# Crystals of space group P4/mmm: Fermi velocity and density of states near the Fermi level

For 8 crystals of space group P4/mmm, the table gives Fermi velocity and density of states near the Fermi level as calculated with rev-vdW-DF2 in VASP. The crystal structures were relaxed beforehand with another method, PBEsol. The column of mean atomic mass follows from the formula alone.

```
crystal  mean Fermi velocity (×10⁵ m/s)  DOS within 0.2 eV of the Fermi level (states/eV per atom)  mean atomic mass (u)
NiPt                                3.2                                                      1.565                   127
NiAg                                2.9                                                      1.200                    83
FeCo3                               3.2                                                      1.107                    58
V2MnCo                              2.6                                                      0.892                    54
TiRh2W                              3.9                                                      0.884                   109
Al2CoCu                             4.5                                                      0.475                    44
GaSb                               10.8                                                      0.457                    96
HgSiSb2                             9.4                                                      0.417                   118
```

Crystals with a higher Fermi velocity mostly have a lower density of states near the Fermi level, though not without exceptions. Compare NiPt with V2MnCo: NiPt has the higher Fermi velocity, 3.2 ×10⁵ m/s against 2.6 ×10⁵ m/s, and still its density of states near the Fermi level (1.565 states/eV per atom) is higher than that of V2MnCo (0.892 states/eV per atom). With 1.565 states/eV per atom, NiPt has the highest density of states near the Fermi level in the table, while HgSiSb2 has the lowest, 0.417 states/eV per atom.